### Table of entropy at 298 K and heat capacity at 300 K for crystals of space group P4/nmm

The table holds entropy at 298 K and heat capacity at 300 K for 8 crystals of space group P4/nmm. The values come from PBEsol calculations run in VASP. The mean atomic mass is not a calculated result. It follows from the formula.

```
crystal  entropy at 298 K (J/(K·mol of atoms))  isobaric heat capacity at 300 K (J/(K·mol of atoms))  mean atomic mass (u)
LiBeSb                                   28.05                                                 22.53                 45.90
SrClF                                    31.83                                                 24.08                 47.36
CuW                                      35.33                                                 24.56                123.69
SrBrF                                    35.95                                                 24.41                 62.17
Cu2As                                    38.01                                                 25.08                 67.34
SrIF                                     38.91                                                 23.97                 77.84
Cu2Sb                                    39.37                                                 25.14                 82.95
KNaTe                                    44.80                                                 25.36                 63.23
```

Entropy at 298 K and heat capacity at 300 K tend to rise together in this table. Compare SrIF with CuW: entropy at 298 K 38.91 J/(K·mol of atoms) against 35.33 J/(K·mol of atoms), heat capacity at 300 K 23.97 J/(K·mol of atoms) against 24.56 J/(K·mol of atoms). The entropy at 298 K of SrIF is higher, yet its heat capacity at 300 K is lower. Heat capacity at 300 K ranges from 22.53 J/(K·mol of atoms) for LiBeSb to 25.36 J/(K·mol of atoms) for KNaTe. Going down the group gives no monotonic change in heat capacity at 300 K: SrClF 24.08 J/(K·mol of atoms), SrBrF 24.41 J/(K·mol of atoms), SrIF 23.97 J/(K·mol of atoms).